## Computed minimum direct gaps of crystals that contain lead

We calculated the minimum direct gaps of 14 crystals that contain lead. The method was PBEsol, and the program was VASP. The results are in the table. The crystal structures had been relaxed with r2SCAN before these calculations. The mean atomic mass came from the formula alone, not from the calculations.

| crystal | mean atomic mass (u) | minimum direct gap (eV) |
|---|---|---|
| ZrIn2PbO6 (R32) | 62 | 2.13 |
| Sc2PbB2O7 (R32) | 36 | 4.24 |
| SrTi2PbO6 (P4/mmm) | 49 | 2.00 |
| Pb5Se2S3 (Immm) | 129 | 0.30 |
| Ba2TiPbO6 (Amm2) | 63 | 1.24 |
| PbSbAsO6 (P312) | 56 | 2.55 |
| Ba2HfPbO6 (P4/mmm) | 76 | 0.79 |
| Pb7SeS6 (C2/m) | 123 | 0.32 |
| PbZrO3 (P4mm) | 69 | 2.58 |
| NbPb2BiO6 (Amm2) | 81 | 1.87 |
| HfAl2PbO6 (P4/mmm) | 54 | 2.98 |
| BaTi3Pb2O9 (Cmmm) | 56 | 1.78 |
| Ba4Sn5PbO15 (P4/mmm) | 64 | 1.40 |
| Mg3Pb3Se4S2 (P4mm) | 90 | 0.98 |

- The minimum direct gap was largest for Sc2PbB2O7 (4.24 eV) and smallest for Pb5Se2S3 (0.30 eV).
- A larger minimum direct gap generally went with a lower mean atomic mass. This was a tendency, not a strict rule.
- The tendency failed for PbZrO3 and BaTi3Pb2O9. PbZrO3 had a larger minimum direct gap (2.58 eV against 1.78 eV). But its mean atomic mass of 69 u was higher than the 56 u of BaTi3Pb2O9.
- Among the crystals that contain selenium, 3 in all, the minimum direct gap averaged 0.53 eV. The remaining crystals averaged 2.14 eV.